The table lists the density of states near the Fermi level and maximum shift of a host atom of 20 point defects in crystals that contain boron, calculated with r2SCAN in VASP 6.6.1.

| crystal | crystal structure | defect | DOS within 0.4 eV of the Fermi level (states/eV per atom) | max. shift of a host atom (Å) |
|---|---|---|---|---|
| GaBSb2 | R3m | Sb vacancy (next to 3 B and 1 Ga), cell of 27 atoms | 0.2 | 2.91 |
| Hf4BC3 | Pm-3m | Hf interstitial, cell of 33 atoms | 0.1 | 0.55 |
| MgSi2B2 | Pnnm | Si-on-Mg antisite, cell of 30 atoms | 0.3 | 0.54 |
| Ga3BAs4 | P3m1 | H interstitial, cell of 33 atoms | 0.1 | 0.53 |
| AlBSb2 | R3m | B-on-Al antisite, cell of 28 atoms | 0.0 | 0.28 |
| AlRe2B2 | Cmmm | C interstitial, cell of 26 atoms | 0.3 | 0.26 |
| AlMoB | Cmcm | Al vacancy, cell of 29 atoms | 0.2 | 0.23 |
| TiNbB4 | P6/mmm | C interstitial, cell of 25 atoms | 0.2 | 0.16 |
| Cr3B2 | P4/mbm | Cr-on-B antisite, cell of 30 atoms | 0.7 | 0.15 |
| TiB2 | P6/mmm | C interstitial, cell of 25 atoms | 0.2 | 0.14 |
| Hf4BN3 | Pm-3m | Hf vacancy (next to 6 N), cell of 31 atoms | 0.2 | 0.13 |
| RuB2 | Pmmn | B-on-Ru antisite, cell of 24 atoms | 0.2 | 0.12 |
| Fe2B | I4/mcm | Fe vacancy, cell of 23 atoms | 0.5 | 0.12 |
| GaB2As3 | P3m1 | F interstitial, cell of 37 atoms | 0.1 | 0.08 |
| ZrB2 | P6/mmm | B vacancy, cell of 23 atoms | 0.3 | 0.07 |
| RhB | NiAs type | Rh vacancy, cell of 31 atoms | 0.2 | 0.07 |
| TaB2 | P6/mmm | Ta vacancy, cell of 23 atoms | 0.2 | 0.05 |
| MoB2 | P6/mmm | Mo vacancy, cell of 23 atoms | 0.4 | 0.05 |
| OsB2 | Pmmn | H interstitial, cell of 25 atoms | 0.2 | 0.03 |
| LaB6 | Pm-3m | La vacancy, cell of 27 atoms | 0.1 | 0.01 |

Of all entries, the maximum shift of a host atom of the Sb vacancy in GaBSb2 was largest (2.91 Å), and that of the La vacancy in LaB6 was smallest (0.01 Å). In these results, density of states near the Fermi level and maximum shift of a host atom did not appear to be related in any clear way.